**Electron affinity and ionisation energy across films that contain arsenic**

So what we're looking at is electron affinity and ionisation energy for 10 films that contain arsenic, all calculated with r2SCAN in VASP. Before these calculations, the crystal structures had already been relaxed with LDA.

<table>
<tr><th>crystal</th><th>crystal structure</th><th>film</th><th>electron affinity (eV)</th><th>ionisation energy (eV)</th></tr>
<tr><td>PdAs2(001)</td><td>Pa-3</td><td>6.0 Å</td><td>4.822</td><td>5.054</td></tr>
<tr><td>B5As2P3(110)</td><td>–</td><td>8 Å, As at the surface</td><td>4.754</td><td>5.408</td></tr>
<tr><td>Ga2In2As3P(11-20)</td><td>R3m</td><td>6.1 Å</td><td>4.710</td><td>5.223</td></tr>
<tr><td>CuAsS(100)</td><td>Pnma</td><td>22.3 Å</td><td>4.222</td><td>4.298</td></tr>
<tr><td>GaAl3As4(010)</td><td>Cm</td><td>9.9 Å</td><td>3.847</td><td>5.641</td></tr>
<tr><td>Ga3SbAs2(10-10)</td><td>–</td><td>10 Å, Sb at the surface</td><td>3.824</td><td>4.257</td></tr>
<tr><td>GaAlAs2(010)</td><td>Cm</td><td>7.9 Å</td><td>3.733</td><td>5.626</td></tr>
<tr><td>Al3As2P(100)</td><td>I-4m2</td><td>3.9 Å</td><td>3.663</td><td>5.966</td></tr>
<tr><td>AlGa4As3P2(11-20)</td><td>R3m</td><td>3.9 Å</td><td>3.645</td><td>5.630</td></tr>
<tr><td>SrAgAs(11-20)</td><td>P6_3/mmc</td><td>8.9 Å</td><td>3.136</td><td>3.699</td></tr>
</table>

For electron affinity and ionisation energy, there's no clear pattern across the table. So two crystals can match in electron affinity and still differ in ionisation energy: GaAl3As4(010) and Ga3SbAs2(10-10) have 3.847 eV and 3.824 eV, but 5.641 eV and 4.257 eV. For the ionisation energy, the 4 crystals that contain aluminium give a mean of 5.716 eV, and all the others a mean of 4.657 eV. For ionisation energy, the two ends are Al3As2P(100) at 5.966 eV and SrAgAs(11-20) at 3.699 eV.